Here the calculated density of states near the Fermi level and maximum atomic spin moment are shown for 9 films with (100) faces. The values come from optB88-vdW calculations carried out in SIESTA. The calculations start from structures that were relaxed earlier with PBEsol.

| crystal | crystal structure | film | DOS within 0.2 eV of the Fermi level (states/eV per atom) | max. spin moment of an atom (μB) |
|---|---|---|---|---|
| TiCrO4(100) | Cmmm | 9.6 Å | 0.354 | 2.11 |
| CoRuSi2(100) | P2_1 | 9.1 Å | 0.484 | 0.00 |
| LaYFe2Si2(100) | – | 8 Å, Y at the surface | 0.797 | 1.42 |
| ZrFe2Si2(100) | I4/mmm | 7.6 Å | 0.863 | 1.54 |
| Ti2V2CN(100) | C2/m | 6.8 Å | 0.868 | 1.02 |
| CoPdGe(100) | P4/nmm | 8.9 Å | 0.993 | 1.07 |
| CoPd(100) | Pmmn | 7.9 Å | 1.102 | 2.03 |
| Co4NiPt2(100) | C2/m | 12.7 Å | 1.237 | 1.91 |
| CoNiCu(100) | Imm2 | 4.9 Å | 1.349 | 1.81 |

Looking at the maximum atomic spin moment column, TiCrO4(100) comes out on top with 2.11 μB and CoRuSi2(100) at the bottom with 0.00 μB. The values in the table do not show any clear tendency linking the density of states near the Fermi level with the maximum atomic spin moment.